# Volume per atom, birefringence and electronic permittivity of crystals of space group I-42m from calculation

Calculations with PBE in VASP 6.6.1 supplied the volume per atom, birefringence and electronic permittivity shown here for 7 crystals of space group I-42m.

```json
[
  {"crystal": "Zr3HfO8", "volume per atom (Å³)": 11.5, "birefringence, extraordinary less ordinary index": -0.1477, "electronic relative permittivity": 5.4},
  {"crystal": "Zr3TiO8", "volume per atom (Å³)": 11.3, "birefringence, extraordinary less ordinary index": -0.1665, "electronic relative permittivity": 5.7},
  {"crystal": "Zr2HfTiO8", "volume per atom (Å³)": 11.2, "birefringence, extraordinary less ordinary index": -0.1660, "electronic relative permittivity": 5.6},
  {"crystal": "Na3NbO8", "volume per atom (Å³)": 13.0, "birefringence, extraordinary less ordinary index": 0.0320, "electronic relative permittivity": 2.8},
  {"crystal": "ZrHf3O8", "volume per atom (Å³)": 11.3, "birefringence, extraordinary less ordinary index": -0.1292, "electronic relative permittivity": 5.1},
  {"crystal": "Cs3NbO8", "volume per atom (Å³)": 20.1, "birefringence, extraordinary less ordinary index": -0.0125, "electronic relative permittivity": 2.8},
  {"crystal": "Rb3NbO8", "volume per atom (Å³)": 17.8, "birefringence, extraordinary less ordinary index": -0.0134, "electronic relative permittivity": 2.7}
]
```

Sorting by volume per atom shows a tendency: the larger the volume per atom, the lower the electronic permittivity, with some departures. For Zr3HfO8 (volume per atom 11.5 Å³, electronic permittivity 5.4) and ZrHf3O8 (volume per atom 11.3 Å³, electronic permittivity 5.1), the tendency fails: the larger volume per atom belongs to Zr3HfO8, yet its electronic permittivity is higher. At 20.1 Å³, the volume per atom of Cs3NbO8 is the largest listed. Zr2HfTiO8 sits at the other end with 11.2 Å³.